The table below lists the calculated gap between filled and empty levels and maximum shift of a host atom of 9 point defects in crystals that contain oxygen, obtained with r2SCAN in the unnamed plane-wave code.

| crystal | crystal structure | defect | gap between filled and empty levels (eV) | max. shift of a host atom (Å) |
|---|---|---|---|---|
| InCuO2 | P6_3/mmc | Cu interstitial, cell of 33 atoms | 0.0 | 0.328 |
| La2Ti2O7 | Fd-3m | Li interstitial, cell of 45 atoms | 0.0 | 0.169 |
| Sc2GaInO6 | R3 | Ga interstitial, cell of 41 atoms | 0.0 | 1.593 |
| TaInO4 | P2/c | In vacancy, cell of 23 atoms | 0.8 | 0.341 |
| In2O3 | R3m | O vacancy (site 2 of 3), cell of 34 atoms | 1.1 | 0.838 |
| SiGe3O8 | C2 | Ge vacancy (site 2 of 2), cell of 23 atoms | 1.6 | 0.704 |
| Ba2TiPbO6 | P4mm | Pb-on-Ba antisite, cell of 40 atoms | 1.6 | 0.091 |
| ZnO | P4_2/mnm | O vacancy, +3% biaxial strain in the (001) plane, cell of 31 atoms | 1.9 | 0.235 |
| SnSiO4 | Cmmm | O interstitial, cell of 25 atoms | 3.2 | 0.705 |

Within this table, the maximum shift of a host atom and the gap between filled and empty levels show no clear relation to each other. Compare the Ge vacancy in SiGe3O8 (maximum shift of a host atom 0.704 Å, gap between filled and empty levels 1.6 eV) with the O interstitial in SnSiO4 (maximum shift of a host atom 0.705 Å, gap between filled and empty levels 3.2 eV): nearly equal in maximum shift of a host atom, yet clearly apart in gap between filled and empty levels. On average, the gap between filled and empty levels comes to 0.5 eV for the 4 crystals that contain indium and to 1.7 eV for the others.